### Crystals that contain selenium and their calculated minimum direct gaps

Listed here are 15 crystals that contain selenium together with their minimum direct gaps, which were computed with LDA using SIESTA. The calculations start from structures that had already been relaxed with PBEsol. The column of mean atomic masses is taken from the formulas and does not come from the calculations.

```
crystal      structure  minimum direct gap (eV)  mean atomic mass (u)
MgSe2O5           C2/c                    3.235                  32.8
Li2CdSiSe4         I-4                    2.462                  58.8
ZnBeSe2           P3m1                    2.291                  58.1
Mg2SeS            Pmmn                    1.901                  39.9
Cs2TiCu2Se4   P4_2/mcm                    1.677                  84.1
YAlSe3             R32                    1.137                  70.6
CdPb2SeS2        P-3m1                    0.726                 111.7
ZnCdSeS           P3m1                    0.675                  72.2
ZrSe2         P4_2/nmc                    0.469                  83.1
Zn6TeSe4S         P3m1                    0.452                  72.3
Zn4TeSe2S         P3m1                    0.436                  72.4
Zr3HfSe8         P-43m                    0.412                  90.3
Pb6SeS5          P-3m1                    0.230                 123.5
Pb5SeS4           Immm                    0.230                 124.3
CaPb3Se2S2      P4/mmm                    0.206                 110.5
```

At one end of the range stands MgSe2O5, whose minimum direct gap of 3.235 eV is the largest in the table, and at the other end CaPb3Se2S2, with 0.206 eV. The mean atomic mass and the minimum direct gap tend to move in opposite directions: where the mean atomic mass is higher, the minimum direct gap is mostly smaller. This is not without exceptions. CdPb2SeS2, whose mean atomic mass of 111.7 u is higher than that of Zn4TeSe2S (72.4 u), has a minimum direct gap of 0.726 eV, which is larger than the 0.436 eV of Zn4TeSe2S. A further exception concerns Cs2TiCu2Se4 and ZnCdSeS: Cs2TiCu2Se4 has the higher mean atomic mass of the two, 84.1 u against 72.2 u, yet its minimum direct gap is larger than that of ZnCdSeS, with 1.677 eV compared with 0.675 eV.

Calculations of this kind do not show whether all of these crystals can actually be made, and some of them exist only on paper.